**Table of crystals of space group P3m1 that contain germanium: lattice parameter a, estimated Vickers hardness, elastic constant C44 and minimum optical phonon frequency**

The table lists the lattice parameter a, estimated Vickers hardness, elastic constant C44 and minimum optical phonon frequency of 7 crystals of space group P3m1 that contain germanium. All values were calculated with r2SCAN in the unnamed plane-wave code.

```
crystal   a (Å)  estimated Vickers hardness (GPa)  C44 (GPa)  min. optical phonon at Γ (cm⁻¹)
Si7GeC8   3.096                             29.67     167.19                            99.98
Si5Ge     3.873                             10.13      60.91                            91.26
Si7Ge5    3.895                              9.64      50.49                            52.44
Si4GeSn   4.006                              8.35      49.33                            64.14
SiGe7     3.980                              8.69      48.69                            53.91
Si2Ge3Sn  4.054                              7.75      45.50                            53.63
Ge11Sn    4.052                              7.27      40.02                            37.45
```

The elastic constant C44 and the estimated Vickers hardness tend to rise together. A higher elastic constant C44 is mostly found with a higher estimated Vickers hardness. Si4GeSn is an exception. Its elastic constant C44 is higher than that of SiGe7 (49.33 GPa against 48.69 GPa). Yet its estimated Vickers hardness, 8.35 GPa, is lower than that of SiGe7, 8.69 GPa.